We calculate the band gap, electron affinity and surface energy of 15 films that contain carbon with r2SCAN in VASP 6.6.1 and collect the values in the table below.

| crystal | crystal structure | film | band gap (eV) | electron affinity (eV) | surface energy (J/m²) |
|---|---|---|---|---|---|
| HfSi4C5(100) | I-4 | 7.1 Å | 0.2 | 5.1 | 3.723 |
| Al4CO4(110) | Cmc2_1 | 9.6 Å | 0.3 | 3.8 | 2.639 |
| GeC5(11-20) | P3m1 | 8.3 Å | 0.6 | 4.4 | 0.812 |
| Si6GeC(11-20) | R3m | 3.7 Å | 0.7 | 4.5 | 0.987 |
| Si3Ge2C(11-20) | P3m1 | 3.6 Å | 0.8 | 4.4 | 0.590 |
| Mg2C(110) | antifluorite | 11.5 Å | 0.8 | 3.3 | 1.510 |
| CdSiTeC(11-20) | R3m | 5.8 Å | 0.9 | 4.4 | 0.511 |
| Na2PtC2(11-20) | P-3m1 | 4.5 Å | 0.9 | 1.9 | 0.471 |
| ZrSiC2(11-20) | R3m | 9.9 Å | 1.0 | 2.7 | 1.260 |
| CaC2(010) | C2/c | 8.2 Å | 2.5 | 3.1 | 0.947 |
| LaCO(010) | C2/m | 7.9 Å | 3.2 | 1.5 | 0.885 |
| Li2CN2(100) | I4/mmm | 3.7 Å | 4.1 | 1.0 | 0.413 |
| KCSN(010) | Pbcm | 6.6 Å | 4.9 | 1.5 | 0.195 |
| NaCNO(11-20) | R3m | 6.9 Å | 5.2 | 1.3 | 0.264 |
| CO2(100) | P4_12_12 | 6.0 Å | 5.3 | 3.4 | 0.208 |

In most pairs of crystals, the one with the larger electron affinity has the smaller band gap. CO2(100) and Na2PtC2(11-20) go against this tendency: CO2(100) has the larger electron affinity (3.4 eV against 1.9 eV), yet its band gap is larger (5.3 eV against 0.9 eV).

Of all entries, HfSi4C5(100) reaches the largest electron affinity (5.1 eV), while Li2CN2(100) stays at the smallest (1.0 eV). We split the table: the 3 crystals that contain nitrogen average 1.3 eV in electron affinity, the others 3.5 eV.